The density of states near the Fermi level, lattice parameter c, transverse speed of sound and elastic constant C13 shown here for 6 crystals of space group P6/mmm are calculated values. CP2K 2026.2 was used, with rev-vdW-DF2 as the method.

| crystal | DOS within 0.2 eV of the Fermi level (states/eV per atom) | c (Å) | transverse speed of sound (km/s) | C13 (GPa) |
|---|---|---|---|---|
| YB2 | 0.325 | 3.8520 | 5.472 | 83 |
| ScB2 | 0.309 | 3.5085 | 7.279 | 71 |
| MoB2 | 0.502 | 3.3596 | 4.774 | 218 |
| NbB2 | 0.342 | 3.3289 | 5.415 | 193 |
| TaB2 | 0.339 | 3.3200 | 4.008 | 206 |
| TiB2 | 0.142 | 3.2217 | 7.569 | 106 |

Transverse speed of sound and density of states near the Fermi level tend to run in opposite directions: where the transverse speed of sound is higher, the density of states near the Fermi level is mostly lower. MoB2 and TaB2 go against this. Although the transverse speed of sound of MoB2 (4.774 km/s) is higher than that of TaB2 (4.008 km/s), a higher density of states near the Fermi level is obtained for MoB2: 0.502 states/eV per atom against 0.339 states/eV per atom. The highest transverse speed of sound in the table is found for TiB2 (7.569 km/s), the lowest for TaB2 (4.008 km/s).